# A table of crystals that contain cobalt: mean nearest-neighbour distance and product of resistivity and mean free path

What follows is a set of 8 crystals that contain cobalt, with the mean nearest-neighbour distance and product of resistivity and mean free path of each worked out by calculation with PBEsol in VASP 6.6.1.

```
crystal,structure,mean nearest-neighbour distance (Å),resistivity × mean free path (×10⁻¹⁶ Ω m²)
MnCoNiPd,P4mm,2.502,8.9
CoCu2,fluorite,2.347,6.7
Al3Co2Ir,P4/mmm,2.482,17.3
CoOs,P-6m2,2.509,7.0
FeCo,P-3m1,2.376,4.8
Ti2Co,antifluorite,2.474,8.4
CoNi2Pt,Pmmm,2.460,6.5
CoSn2,I4/mcm,2.702,13.8
```

On the whole, crystals with a larger product of resistivity and mean free path also have a larger mean nearest-neighbour distance, though the rule is not strict. The comparison of Al3Co2Ir with CoOs goes against the trend. With 17.3 ×10⁻¹⁶ Ω m² to 7.0 ×10⁻¹⁶ Ω m², Al3Co2Ir has the larger product of resistivity and mean free path, but with 2.482 Å to 2.509 Å, its mean nearest-neighbour distance is the smaller of the two.